Calculated values (PBEsol, GPAW) of the volume per atom and maximum zone-centre phonon frequency without LO shift are listed for 16 crystals of space group I-4m2. No calculation is needed for the mean atomic mass, which follows from the formula.

```
crystal    volume per atom (Å³)  max. phonon at Γ, no LO shift (cm⁻¹)  mean atomic mass (u)
Si3GeC2                   13.20                                   738                    30
KMnCuS2                   19.81                                   285                    44
Zn2CdO3                   13.07                                   512                    49
Si2Ge2SnC                 18.93                                   508                    55
YTaO4                     14.55                                   708                    56
Zn3SeS2                   20.22                                   321                    57
SiGe2                     21.93                                   401                    58
Zn3Se2S                   21.23                                   297                    64
ZnCd2SeS2                 23.71                                   295                    72
Cd3SeS2                   25.70                                   281                    80
Cd2HgS3                   24.94                                   282                    87
GaSb                      22.77                                   150                    96
ZrHfSe4                   25.30                                   206                    98
ZnHg2Se3                  26.62                                   200                   117
Hg3TeS2                   28.41                                   247                   132
Cd2HgTe3                  34.09                                   148                   135
```

The maximum zone-centre phonon frequency without LO shift is highest for Si3GeC2 (738 cm⁻¹) and lowest for Cd2HgTe3 (148 cm⁻¹). Maximum zone-centre phonon frequency without LO shift and mean atomic mass mostly run opposite: a higher maximum zone-centre phonon frequency without LO shift usually means a lower mean atomic mass.

SiGe2 and KMnCuS2 go against this. SiGe2 has the higher maximum zone-centre phonon frequency without LO shift (401 cm⁻¹ against 285 cm⁻¹), yet its mean atomic mass is higher: 58 u against 44 u. Likewise, Hg3TeS2 has a higher maximum zone-centre phonon frequency without LO shift than GaSb (247 cm⁻¹ compared with 150 cm⁻¹), whereas its mean atomic mass is higher (132 u compared with 96 u). Average maximum zone-centre phonon frequency without LO shift of the 3 crystals that contain germanium: 549 cm⁻¹. Of the others: 302 cm⁻¹. Though KMnCuS2 and Cd2HgS3 differ little in maximum zone-centre phonon frequency without LO shift (285 cm⁻¹ against 282 cm⁻¹), their mean atomic masses differ clearly (44 u against 87 u).